### Crystals of space group P4mm, calculated elastic constant C44 and density

Set: 6 crystals of space group P4mm. Quantities: elastic constant C44 and density. Source: PBEsol calculations in VASP.

| crystal | C44 (GPa) | density (g/cm³) |
|---|---|---|
| TiAlIrRu | 122.5 | 11.078 |
| BaPd2GeP | 52.1 | 7.656 |
| CaNbNO2 | 41.1 | 4.445 |
| CsRbICl | 2.5 | 3.376 |
| CsKIBr | 2.5 | 3.371 |
| Rb2Ca2SbAs | 6.9 | 3.354 |

A higher elastic constant C44 usually goes with a higher density in this table. Compare Rb2Ca2SbAs and CsRbICl. Rb2Ca2SbAs has the higher elastic constant C44, 6.9 GPa against 2.5 GPa. Its density, 3.354 g/cm³, is still lower than the 3.376 g/cm³ of CsRbICl.